We calculate the volume per atom, density, minimum optical phonon frequency and Poisson's ratio of 18 crystals that contain copper with SevenNet-l3i5 in SevenNet, and the following table reports the results.

```
crystal,structure,volume per atom (Å³),density (g/cm³),min. optical phonon at Γ (cm⁻¹),Poisson's ratio
NaCuAs,P6_3/mmc,20.7,4.3,49.15,0.318
CdCu2SnO4,P-3m1,15.2,5.8,27.29,0.391
BaSrCuP2,Cmc2_1,27.3,4.3,49.65,0.279
Al6CoCu2Ag,P3m1,15.4,4.9,66.79,0.355
CoCu3Ag,Imm2,13.1,9.1,70.52,0.371
CuIr,R-3m,13.6,15.6,79.88,0.361
InCuAu,Cmcm,17.5,11.9,32.87,0.432
Cu2HgSnSe4,I-4,25.5,6.2,40.48,0.363
Zn2CuO3,I4/mmm,9.9,6.8,108.83,0.370
Al3NiCu,P-3m1,14.4,4.7,74.38,0.332
Al2NiCu2,R3m,12.8,6.2,69.63,0.360
Cu2HgSiO4,Pmn2_1,12.6,6.9,17.07,0.379
InCuAu2,P3m1,18.1,13.2,45.17,0.445
CuAgAu2Sn4,P2/m,22.7,9.5,30.54,0.390
NiCuAgPd,Cm,14.2,9.9,91.10,0.355
TaCuIr2,P4/mmm,14.8,17.7,87.25,0.373
CaZrCu2Sn2,R3m,21.6,6.3,81.79,0.307
BaSrCuO3,Imm2,16.3,5.7,96.17,0.280
```

For the Poisson's ratio, InCuAu2 marks the upper end of the table at 0.445, and BaSrCuP2 marks the lower end at 0.279. Crystals with a higher density mostly have a higher Poisson's ratio as well.

Compare NiCuAgPd with CdCu2SnO4. The density of NiCuAgPd is higher (9.9 g/cm³ against 5.8 g/cm³), while its Poisson's ratio is lower (0.355 against 0.391). Consider CdCu2SnO4 and BaSrCuO3. Their density nearly coincides at 5.8 g/cm³ and 5.7 g/cm³, while the Poisson's ratio takes the distinct values 0.391 and 0.280. The mean Poisson's ratio is 0.422 among the 3 crystals that contain gold and 0.346 among the others. Calculations of this kind do not show whether all of these crystals can be made. Some of them exist only on paper.